Computed surface energy and minimum direct gap of films with (11-20) faces that contain iodine

We compute the surface energy and minimum direct gap of 16 films with (11-20) faces that contain iodine with PBEsol, using VASP 6.6.1, and collect the results in the table.

| crystal | crystal structure | film | surface energy (J/m²) | minimum direct gap (eV) |
|---|---|---|---|---|
| Y3Si2I(11-20) | P-3m1 | 4.1 Å | 1.089 | 0.5 |
| Ca2IN(11-20) | R-3m | 5.6 Å | 0.736 | 0.7 |
| KSr2AsI2(11-20) | P-6m2 | 9.0 Å | 0.398 | 0.8 |
| Mg2AsI(11-20) | R3m | 11.0 Å | 0.351 | 1.2 |
| Zn2AsI(11-20) | P3m1 | 6.2 Å | 0.287 | 1.8 |
| Cd2PI(11-20) | R3m | 6.5 Å | 0.281 | 1.6 |
| AgBiPI(11-20) | R3m | 8.1 Å | 0.242 | 1.0 |
| KIO3(11-20) | R3m | 9.2 Å | 0.232 | 3.0 |
| KNaI2(11-20) | R-3m | 9.4 Å | 0.188 | 3.4 |
| Cd2AsI(11-20) | R3m | 4.5 Å | 0.185 | 2.3 |
| ZnCdAsI(11-20) | R3m | 4.4 Å | 0.160 | 2.5 |
| Tl3IBr2(11-20) | P-6m2 | 9.1 Å | 0.134 | 2.3 |
| AgAuI2(11-20) | R3m | 4.6 Å | 0.085 | 1.5 |
| Ag2IBr(11-20) | R3m | 6.7 Å | 0.073 | 1.9 |
| BaSrI2F2(11-20) | R-3m | 8.5 Å | 0.065 | 3.3 |
| CuAgI2(11-20) | P3m1 | 6.5 Å | 0.065 | 2.0 |

A larger minimum direct gap tends to go with a lower surface energy in this set. One exception involves KNaI2(11-20) and CuAgI2(11-20). The minimum direct gap of KNaI2(11-20) is larger (3.4 eV against 2.0 eV), but its surface energy is higher (0.188 J/m² against 0.065 J/m²).